Gap between filled and empty levels and defect formation energy for a set of point defects in crystals that contain magnesium

Using SIESTA with PBEsol, I obtained gap between filled and empty levels and defect formation energy for 7 point defects in crystals that contain magnesium. These are listed in the table.

<table>
<tr><th>crystal</th><th>crystal structure</th><th>defect</th><th>gap between filled and empty levels (eV)</th><th>defect formation energy (eV)</th></tr>
<tr><td>Sr2MgH6</td><td>P-3m1</td><td>Li interstitial, cell of 28 atoms</td><td>0.0</td><td>0.72</td></tr>
<tr><td>MgCdI4</td><td>–</td><td>Mg-on-Cd antisite, sheet, cell of 36 atoms</td><td>2.5</td><td>−1.58</td></tr>
<tr><td>MgZn3S4</td><td>P3m1</td><td>S vacancy (site 1 of 4), +1% biaxial strain in the (0001) plane, cell of 31 atoms</td><td>2.0</td><td>4.38</td></tr>
<tr><td>MgCdTe2</td><td>P3m1</td><td>Cd vacancy, cell of 35 atoms</td><td>0.0</td><td>2.68</td></tr>
<tr><td>MgZn2CdO4</td><td>P3m1</td><td>O vacancy (next to 3 Mg and 1 Zn), cell of 31 atoms</td><td>0.5</td><td>5.35</td></tr>
<tr><td>MgZn3O4</td><td>P3m1</td><td>H interstitial, cell of 33 atoms</td><td>0.0</td><td>1.36</td></tr>
<tr><td>Mg4ZnCdAs4</td><td>P1</td><td>Cd-on-As antisite (next to 1 Cd, 4 Mg and 2 Zn), cell of 30 atoms</td><td>0.0</td><td>2.33</td></tr>
</table>

No clear connection between the gap between filled and empty levels and the defect formation energy shows up in these results.

I treat the defects as neutral and give their energies for exchange of atoms with the pure elements.